This table covers 12 point defects in crystals that contain phosphorus. The distance to the site's neighbours and change in volume per atom shown for each were computed with PBEsol, and the runs were done in VASP.

| crystal | crystal structure | defect | mean distance to neighbours (Å) | change in volume (%) |
|---|---|---|---|---|
| BP | Imm2 | As-doped, −1.2% biaxial strain in the (110) plane, cell of 32 atoms | 2.0236 | 0.5 |
| TlPbPS4 | Pnma | As-doped, cell of 28 atoms | 2.1785 | 0.7 |
| Ga2InBP4 | Pmm2 | 12.5% Zn | 2.2986 | -0.5 |
| CoP3 | Im-3 | Pt-doped, cell of 32 atoms | 2.3412 | 2.4 |
| In2AsP | Pm | Si-doped, cell of 24 atoms | 2.3687 | -1.6 |
| Ga5BP6 | P3m1 | S-doped, cell of 36 atoms | 2.4007 | 0.2 |
| LiZnP | half-Heusler | 6.25% Ga | 2.4997 | 0.8 |
| Al3AsP2 | C222 | 25% Se | 2.5317 | 1.3 |
| InP | zinc blende | Cd-doped, cell of 32 atoms | 2.5337 | -0.3 |
| Al6As5P | P3m1 | In-doped, cell of 36 atoms | 2.5957 | 1.1 |
| In2SbP | P3m1 | 25% S | 2.6641 | -2.5 |
| Al4As3P | Pmm2 | 6.25% Pb | 2.7385 | 2.2 |

We see no clear trend linking the change in volume per atom to the distance to the site's neighbours in this set.